For 8 crystals of space group I4mm that contain oxygen, lattice parameters a were calculated with r2SCAN+D3(BJ), using the unnamed code. The mean atomic mass follows directly from the composition and was not calculated.

| crystal | mean atomic mass (u) | a (Å) |
|---|---|---|
| TiWO5 | 45 | 5.1241 |
| WSnO5 | 55 | 5.2788 |
| ZnSn3O4 | 61 | 5.3667 |
| GaCuO2 | 41 | 3.8127 |
| Sr3ZrRuO7 | 47 | 4.0273 |
| HfWO5 | 63 | 5.2814 |
| WSiO5 | 42 | 4.9002 |
| CaCdCu2Sn4O8 | 55 | 5.4476 |

The largest lattice parameter a belongs to CaCdCu2Sn4O8 (5.4476 Å), the smallest to GaCuO2 (3.8127 Å). Where the mean atomic mass is higher, the lattice parameter a is usually larger too.

An exception: HfWO5 has a higher mean atomic mass than CaCdCu2Sn4O8 (63 u against 55 u), while its lattice parameter a is smaller (5.2814 Å against 5.4476 Å). Among the 3 crystals that contain tin, the mean lattice parameter a is 5.3644 Å. Among the others it is 4.6291 Å.